**Calculated lattice parameter c and mean nearest-neighbour distance of crystals of space group P4/nmm that contain carbon**

Listed here are the lattice parameter c and mean nearest-neighbour distance of 12 crystals of space group P4/nmm that contain carbon, as obtained from MACE-MPA-0 calculations run in MACE 0.3.16. The mean atomic mass is given by the formula of each crystal and was not computed.

```
crystal  mean atomic mass (u)   c (Å)  mean nearest-neighbour distance (Å)
YNiBC                   42.61  7.5387                               1.8811
NbVC                    51.95  7.4203                               2.0723
ZrNbC2                  52.04  9.2163                               2.2599
Zr2CN                   52.12  9.3123                               2.2960
ZrNbCN                  52.54  9.2170                               2.2069
Nb2CN                   52.96  9.1308                               2.1607
HfTiC2                  62.59  8.9981                               2.1838
LuNiBC                  64.12  7.3730                               1.8347
NbMoC                   66.96  7.7417                               2.1093
ZrHfC2                  73.43  9.3875                               2.3276
HfTaC2                  95.87  9.1008                               2.2430
NbWC                    96.25  7.8143                               2.1306
```

- No crystal in the table exceeds the lattice parameter c of ZrHfC2, which is 9.3875 Å, and none falls below that of LuNiBC, which is 7.3730 Å.
- On the whole, a larger mean nearest-neighbour distance goes together with a larger lattice parameter c in this table.
- Compare NbVC with YNiBC. The mean nearest-neighbour distance of NbVC is larger (2.0723 Å against 1.8811 Å), while its lattice parameter c is smaller (7.4203 Å against 7.5387 Å), contrary to the tendency.
- If we separate the 4 crystals that contain zirconium from the rest, their mean lattice parameter c is 9.2833 Å, against 8.1397 Å for the rest.

These calculations say nothing about whether all of the crystals can be made, and several of them exist only on paper.